# Calculated work function, band gap and surface energy of films that contain phosphorus

The following table gives calculated values for 7 films that contain phosphorus. The work function, band gap and surface energy were computed with PBEsol, and all runs were performed with Quantum ESPRESSO 7.5.

| crystal | crystal structure | film | work function (eV) | band gap (eV) | surface energy (J/m²) |
|---|---|---|---|---|---|
| GeP3(10-11) | R-3m | 15.4 Å | 4.5 | 0.0 | 0.57 |
| Nb6AsP5(010) | Imm2 | 15.1 Å | 4.6 | 0.0 | 3.08 |
| MoP(11-20) | P6_3/mmc | 6.4 Å | 4.6 | 0.0 | 2.42 |
| GaP(0001) | R-3m | 19.1 Å | 4.6 | 0.0 | 1.62 |
| CoWP(010) | Pnma | 5.6 Å | 5.0 | 0.0 | 2.86 |
| HgP2(11-20) | P6_3/mmc | 9.9 Å | 5.0 | 0.0 | 0.63 |
| Al2BP3(100) | I-4m2 | 5.4 Å | 5.2 | 0.0 | 1.09 |

The highest surface energy in the table belongs to Nb6AsP5(010) (3.08 J/m²), the lowest to GeP3(10-11) (0.57 J/m²). A comparison of work function and surface energy across the table reveals no clear trend.